Crystals with the zinc-blende structure: band gap and refractive index

Here are the calculated band gap and refractive index of 8 crystals with the zinc-blende structure. Method: PBEsol, run in Quantum ESPRESSO 7.5. Geometries were taken from an earlier relaxation with PBE. The column with mean atomic mass needs no calculation. The formula fixes it.

| crystal | band gap (eV) | long-wavelength refractive index | mean atomic mass (u) |
|---|---|---|---|
| SiC | 1.258 | 2.66 | 20 |
| AlN | 3.170 | 2.16 | 20 |
| AlP | 1.489 | 2.89 | 29 |
| ScN | 2.356 | 2.59 | 29 |
| GaP | 1.496 | 3.31 | 50 |
| AlAs | 1.389 | 3.13 | 51 |
| MgSe | 2.403 | 2.19 | 52 |
| MgTe | 2.217 | 2.37 | 76 |

The highest refractive index is found for GaP (3.31), the lowest refractive index for AlN (2.16). Crystals with a higher refractive index mostly have a smaller band gap.

Not all crystals follow this. GaP has a higher refractive index than SiC, 3.31 against 2.66. Its band gap, 1.496 eV, is still larger than the 1.258 eV of SiC. AlN and MgSe match closely in refractive index, at 2.16 and 2.19. In band gap they differ clearly, at 3.170 eV and 2.403 eV. Replacing one element by the next in its group raises the refractive index each time (AlN 2.16, AlP 2.89, AlAs 3.13).